Mean nearest-neighbour distance, density and maximum zone-centre phonon frequency without LO shift of crystals of space group Pm that contain oxygen

Each row is one of 7 crystals of space group Pm that contain oxygen. The mean nearest-neighbour distance, density and maximum zone-centre phonon frequency without LO shift come from calculations with PET-OMat-S. The program was UPET 0.3.1.

| crystal | mean nearest-neighbour distance (Å) | density (g/cm³) | max. phonon at Γ, no LO shift (cm⁻¹) |
|---|---|---|---|
| NbIr2MoO8 | 2.00 | 8.4 | 736 |
| Hf2SiPbO8 | 1.97 | 8.3 | 831 |
| Hf2SiSnO8 | 1.96 | 7.6 | 840 |
| Hf2SiGeO8 | 1.92 | 7.5 | 840 |
| CdCu3O4 | 1.97 | 6.1 | 491 |
| Ta2NbAsO10 | 1.87 | 6.0 | 907 |
| NbCr3O8 | 1.94 | 4.4 | 741 |

Ta2NbAsO10 has the highest maximum zone-centre phonon frequency without LO shift in the table, at 907 cm⁻¹. CdCu3O4 has the lowest maximum zone-centre phonon frequency without LO shift, at 491 cm⁻¹. Here maximum zone-centre phonon frequency without LO shift and mean nearest-neighbour distance mostly move in opposite directions. A higher maximum zone-centre phonon frequency without LO shift usually comes with a smaller mean nearest-neighbour distance. Compare NbIr2MoO8 and CdCu3O4. NbIr2MoO8 has the higher maximum zone-centre phonon frequency without LO shift, 736 cm⁻¹ against 491 cm⁻¹. But its mean nearest-neighbour distance, 2.00 Å, is larger than the 1.97 Å of CdCu3O4. 3 crystals in the table contain silicon. Their mean maximum zone-centre phonon frequency without LO shift is 837 cm⁻¹. The rest average 719 cm⁻¹.